Crystals with the Heusler structure that contain germanium: lattice parameter a and elastic constant C12

Calculations with PBEsol in GPAW 26.7.0 gave lattice parameter a and elastic constant C12 for 7 crystals with the Heusler structure that contain germanium, as tabulated below.

```
crystal  a (Å)  C12 (GPa)
Li2AgGe  6.180      51.92
ZnNi2Ge  5.726     169.89
Co2NiGe  5.605     219.31
LiAg2Ge  6.306      76.64
Ni2AgGe  5.883     174.09
Li2CdGe  6.357      42.69
MnCo2Ge  5.668     186.68
```

Of all entries, Li2CdGe shows the largest lattice parameter a and Co2NiGe the smallest: 6.357 Å against 5.605 Å. In most pairs of crystals, the one with the larger lattice parameter a has the lower elastic constant C12. An exception: LiAg2Ge has a lattice parameter a of 6.306 Å against 6.180 Å for Li2AgGe, so the larger value, but an elastic constant C12 of 76.64 GPa against 51.92 GPa, which is higher. Averaged over the 3 crystals that contain lithium, lattice parameter a is 6.281 Å. Over the other crystals it is 5.721 Å.